### Exercise: comparing maximum atomic spin moment, volume per atom and band gap on the k-point mesh across crystals that contain chromium

Let us work through a set of 9 crystals that contain chromium. Their maximum atomic spin moment, volume per atom and band gap on the k-point mesh were calculated with VASP at the PBE+U level and are listed below. A gap below 0.1 eV counts as zero.

```
crystal	max. spin moment of an atom (μB)	volume per atom (Å³)	gap on the k-point mesh (eV)
Cr7CdO12 (Im-3)	3.1	10.45	0.00
Mg4Cr2O7 (Cmce)	2.9	10.51	2.65
Mg2Mn2CrO8 (Pmn2_1)	3.1	10.64	1.29
CaCrSiO5 (C2/c)	2.2	11.49	0.51
Ca2CrRuO6 (P4/mmm)	2.8	11.76	0.00
LiCr2BiO6 (Cmm2)	2.1	12.66	0.47
MnCr4O10 (C2/m)	3.5	13.32	0.00
CrTeO3F (P2_1/c)	2.9	13.59	2.51
Cs2V2Cr2O9 (P1)	3.0	20.92	1.39
```

The band gap on the k-point mesh and the maximum atomic spin moment do not seem to follow each other here in any clear way.